Calculated minimum optical phonon frequency, density and maximum zone-centre phonon frequency without LO shift of crystals of three elements

Calculations with PET-OMat-S in UPET 0.3.1 were carried out for 15 crystals of three elements, and the resulting minimum optical phonon frequency, density and maximum zone-centre phonon frequency without LO shift are collected below.

| crystal | min. optical phonon at Γ (cm⁻¹) | density (g/cm³) | max. phonon at Γ, no LO shift (cm⁻¹) |
|---|---|---|---|
| CaMg4Sc (P-6m2) | 80.97 | 1.97 | 330 |
| Al4As3P (Pmm2) | 86.79 | 3.31 | 405 |
| Cs4Ge3S3 (Fmm2) | −112.70 | 3.65 | 352 |
| KGe2Br5 (I4/mcm) | −88.34 | 3.72 | 225 |
| TiVSi (R3m) | 60.20 | 4.47 | 478 |
| Cd2SbCl (R-3m) | −55.16 | 5.66 | 122 |
| IrWO5 (I4mm) | −25.50 | 5.97 | 940 |
| Al2Cu3Ag3 (Pmm2) | 65.52 | 7.94 | 274 |
| CaHfCu10 (P6/mmm) | 28.30 | 8.21 | 314 |
| Mn2PbSb (P-6m2) | 93.99 | 8.43 | 208 |
| GaCd4Ni5 (P4/m) | 52.88 | 9.19 | 232 |
| AuBiSe2 (R-3m) | 45.01 | 9.48 | 141 |
| TaIrO4 (P2_1/c) | −121.61 | 10.39 | 797 |
| LaPtBi (half-Heusler) | 81.71 | 10.65 | 128 |
| Ta2WC3 (I4/mmm) | 88.85 | 14.67 | 658 |

No clear relation between the minimum optical phonon frequency and the density is found in this table. The minimum optical phonon frequency is highest for Mn2PbSb, with 93.99 cm⁻¹, and lowest for TaIrO4, with −121.61 cm⁻¹. For CaMg4Sc (80.97 cm⁻¹) and LaPtBi (81.71 cm⁻¹), the minimum optical phonon frequency is nearly the same, whereas the density is 1.97 g/cm³ for the former and 10.65 g/cm³ for the latter. The phonon frequencies are tabulated with imaginary values shown as negative. Any such value implies that the structure, in this form, is not stable.